Here we list maximum atomic spin moment and lattice parameter c for 8 crystals of space group R3 that contain oxygen. The calculations used PBEsol and were run in the unnamed plane-wave code. Note on mean atomic mass: it is derived from the formula alone.

```
crystal    max. spin moment of an atom (μB)   c (Å)  mean atomic mass (u)
La2TiBiO6                               0.1  15.479                 63.07
GdGa3O6                                 6.8  13.679                 46.24
InNi2SbO6                               1.4  13.974                 45.00
InNi2AsO6                               1.4  13.723                 40.31
InNi2PO6                                1.4  13.441                 35.92
Cr2FeCoO6                               3.4  13.458                 31.48
TiMn3O6                                 3.7  13.998                 30.87
TiAl3O6                                 0.7  13.222                 22.48
```

Among these crystals, the maximum atomic spin moment of GdGa3O6 is largest, at 6.8 μB. The maximum atomic spin moment of La2TiBiO6 is smallest, at 0.1 μB. Knowing the mean atomic mass of a crystal here does not help predict its maximum atomic spin moment.